## Calculated Poisson's ratio and effective electron mass for crystals that contain magnesium

We calculated the Poisson's ratio and effective electron mass of 15 crystals that contain magnesium with LDA, using GPAW. The results are shown in the table below. The mean atomic mass is not a result of the calculations. It follows directly from the chemical formula.

| crystal | structure | Poisson's ratio | mean atomic mass (u) | electron mass (mₑ) |
|---|---|---|---|---|
| MgH2O2 | P-3m1 | 0.22 | 11.66 | 0.4 |
| Li6MgCl8 | Fm-3m | 0.23 | 23.30 | 0.4 |
| Mg2SiGeO6 | R3 | 0.26 | 24.53 | 0.4 |
| MgS | wurtzite | 0.37 | 28.18 | 0.3 |
| MgZn2CdO4 | Pmm2 | 0.39 | 41.43 | 0.2 |
| Mg2SnS3 | P-3m1 | 0.27 | 43.92 | 0.4 |
| Mg2PI | R-3m | 0.26 | 51.62 | 0.3 |
| MgSe | rock salt | 0.22 | 51.64 | 0.3 |
| CaMgSe2 | P4/mmm | 0.23 | 55.58 | 0.3 |
| Mg4TeSe3 | P-43m | 0.36 | 57.72 | 0.2 |
| MgZnSe2 | P3m1 | 0.35 | 61.91 | 0.1 |
| MgZn2Se3 | Imm2 | 0.33 | 65.33 | 0.1 |
| MgZn2Se3 | I-4m2 | 0.33 | 65.33 | 0.1 |
| MgHgS2 | P-4m2 | 0.38 | 72.25 | 0.1 |
| CsRbMgSe2 | P-4m2 | 0.33 | 80.12 | 0.3 |

It helps to compare groups. Among the 4 crystals that contain zinc, the Poisson's ratio averages 0.35, whereas the remaining crystals average 0.28. There is a tendency in the table: where the Poisson's ratio is higher, the effective electron mass is usually smaller. It is a tendency, not a strict law, so some crystals may not follow it. We can see an exception when we compare Mg2SnS3 with MgSe. Mg2SnS3 has the higher Poisson's ratio (0.27 against 0.22), and yet its effective electron mass of 0.4 mₑ is larger than the 0.3 mₑ of MgSe. A second exception appears when we compare MgS with MgZn2Se3 (Imm2). The Poisson's ratio of MgS is 0.37, against 0.33 for MgZn2Se3 (Imm2), yet its effective electron mass of 0.3 mₑ is larger than the 0.1 mₑ of MgZn2Se3 (Imm2).